Listed are 13 crystals of space group I4/mmm that contain nickel with their net spin moment per atom and formation energy, all calculated with PBEsol as implemented in VASP 6.6.1.

```
crystal	net moment per atom (μB)	formation energy (eV/atom)
Co2NiCu	0.95	0.1099
FeCo2Ni	1.59	0.0056
Co4Ni3	1.19	0.0009
MnCo2NiPd12	0.74	-0.0127
CrNi3	0.29	-0.0208
Mn2CoNi12Pt	0.96	-0.0391
Fe2NiPd5	1.11	-0.0545
Fe2NiPt5	1.10	-0.1725
Rb2NiO2	0.40	-1.1379
Cs2NiO2	0.40	-1.1515
K2NiO2	0.40	-1.1652
Ba2NiCu2Se2O2	0.06	-1.3347
La4Ni3O10	0.02	-2.4875
```

- The net spin moment per atom ranges from 0.02 μB for La4Ni3O10 to 1.59 μB for FeCo2Ni.
- In general, the net spin moment per atom is larger where the formation energy is higher.
- The tendency does not hold for Co2NiCu and Fe2NiPd5. With a higher formation energy (0.1099 eV/atom against −0.0545 eV/atom), Co2NiCu still has a smaller net spin moment per atom (0.95 μB against 1.11 μB).
- The mean net spin moment per atom is 0.26 μB for the 5 crystals that contain oxygen and 0.99 μB for all others.